**Calculated volume per atom, static permittivity and Young's modulus of crystals of space group C2**

Each row of the table is one of 10 crystals of space group C2, and the columns give its volume per atom, static permittivity and Young's modulus. The numbers were calculated in the unnamed plane-wave code with PBE.

| crystal | volume per atom (Å³) | static relative permittivity | Young's modulus (GPa) |
|---|---|---|---|
| Ge2Se3S | 28.65 | 9.93 | 26.86 |
| Al2AsP | 22.14 | 10.97 | 108.81 |
| Al7InAs2P6 | 22.11 | 11.14 | 108.19 |
| Al5In3As2P6 | 23.42 | 12.14 | 97.59 |
| GeSn3F8 | 19.66 | 17.40 | 15.01 |
| YSc3Al2N6 | 11.32 | 44.95 | 251.01 |
| Sc4AlGaN6 | 10.74 | 50.98 | 316.21 |
| Y2Sc3AlN6 | 12.25 | 52.37 | 264.24 |
| ScInN2 | 12.28 | 53.18 | 259.30 |
| Sc4AlInN6 | 11.28 | 53.40 | 315.42 |

The static permittivity ranges from 9.93 for Ge2Se3S to 53.40 for Sc4AlInN6. The volume per atom and the static permittivity mostly move in opposite directions: a larger volume per atom usually comes with a lower static permittivity.

ScInN2 and YSc3Al2N6 go against this tendency. ScInN2 has the larger volume per atom of the two (12.28 Å³ against 11.32 Å³), yet its static permittivity (53.18) is higher than that of YSc3Al2N6 (44.95). The 5 crystals that contain scandium have a mean static permittivity of 50.98. The others have a mean of 12.32. Keep in mind that these calculations say nothing about whether each crystal can be made. Some have never been made and exist only on paper.